Point defects in crystals that contain germanium: calculated outward shift of the neighbours and maximum shift of a host atom

All entries in the table below, the outward shift of the neighbours and maximum shift of a host atom of 14 point defects in crystals that contain germanium, are results of calculations with Tersoff performed in LAMMPS.

| crystal | crystal structure | defect | mean outward shift of neighbours (Å) | max. shift of a host atom (Å) |
|---|---|---|---|---|
| SiGe | P-6m2 | Si vacancy (next to 1 Ge and 3 Si), cell of 31 atoms | 0.6 | 0.78 |
| Si7Ge5 | R3 | Si vacancy (next to 1 Ge and 3 Si), cell of 23 atoms | 0.2 | 0.24 |
| Si2Ge | Cm | Si vacancy (site 2 of 8), cell of 35 atoms | 0.2 | 0.23 |
| Si4Ge | Imma | Si vacancy (site 2 of 4), cell of 29 atoms | 0.2 | 0.23 |
| Si3Ge | Pm | Si vacancy (site 3 of 9), cell of 23 atoms | 0.2 | 0.22 |
| Si9Ge | R3m | Si vacancy (site 3 of 9), cell of 29 atoms | 0.1 | 0.24 |
| Si3Ge5 | Cm | Si vacancy (site 1 of 6), cell of 31 atoms | 0.1 | 0.13 |
| SiGe15 | Pm | Ge vacancy (site 2 of 15), cell of 31 atoms | 0.1 | 0.14 |
| SiGe3 | P-4m2 | Ge-on-Si antisite, cell of 32 atoms | 0.0 | 0.03 |
| SiGe7 | R3m | Ge-on-Si antisite, cell of 32 atoms | 0.0 | 0.03 |
| SiGe5 | P3m1 | Si-on-Ge antisite (site 2 of 5), cell of 24 atoms | 0.0 | 0.04 |
| Si3Ge7 | Imm2 | Ge vacancy (site 2 of 4), cell of 29 atoms | −0.6 | 2.48 |
| Si5Ge3 | P3m1 | Si vacancy (site 5 of 5), cell of 31 atoms | −0.6 | 2.52 |
| SiGe2 | P3m1 | Ge vacancy (next to 1 Ge and 3 Si), cell of 23 atoms | −0.6 | 2.49 |

Knowing the outward shift of the neighbours of a crystal here tells us little about its maximum shift of a host atom, since the two do not appear to be related in any clear way.